### Computed density of states near the Fermi level and substitution energy across point defects in crystals that contain nitrogen

The table below lists the density of states near the Fermi level and substitution energy of 10 point defects in crystals that contain nitrogen, all calculated with r2SCAN in VASP.

\begin{tabular}{lrrrr}
\hline
crystal & crystal structure & defect & DOS within 0.4 eV of the Fermi level (states/eV per atom) & substitution energy (eV) \\
\hline
MoN & P6\_3/mmc & Lu-doped, cell of 32 atoms & 0.38 & -2.129 \\
Ti2CN & Pmmn & O-doped, cell of 32 atoms & 0.29 & -1.952 \\
W2N3 & – & S-doped, sheet, cell of 35 atoms & 0.29 & -1.764 \\
TaN & WC type & Ti-doped, cell of 36 atoms & 0.22 & -0.592 \\
WN & WC type & Cd-doped, cell of 36 atoms & 0.37 & 0.440 \\
ZrTi2N3 & P-3m1 & Ta-doped, cell of 24 atoms & 0.38 & 1.595 \\
HfTi2CN2 & P-3m1 & Mo-doped, cell of 24 atoms & 0.29 & 2.358 \\
TiTaCN & R3m & P-doped, cell of 28 atoms & 0.35 & 2.366 \\
Ti6CN5 & C2/m & B-doped, cell of 24 atoms & 0.35 & 2.712 \\
TaNb2CN2 & P3m1 & Bi-doped, cell of 24 atoms & 0.38 & 7.227 \\
\hline
\end{tabular}

With 7.227 eV, Bi-doped TaNb2CN2 shows the highest substitution energy of the set, whereas Lu-doped MoN, at -2.129 eV, shows the lowest substitution energy. Judging from these values, substitution energy and density of states near the Fermi level are not related in any evident manner. A mean substitution energy of 2.542 eV is found for the 5 crystals that contain carbon, compared with -0.490 eV for the others. In what follows, defects are neutral, and each energy assumes that atoms are exchanged with the pure elements.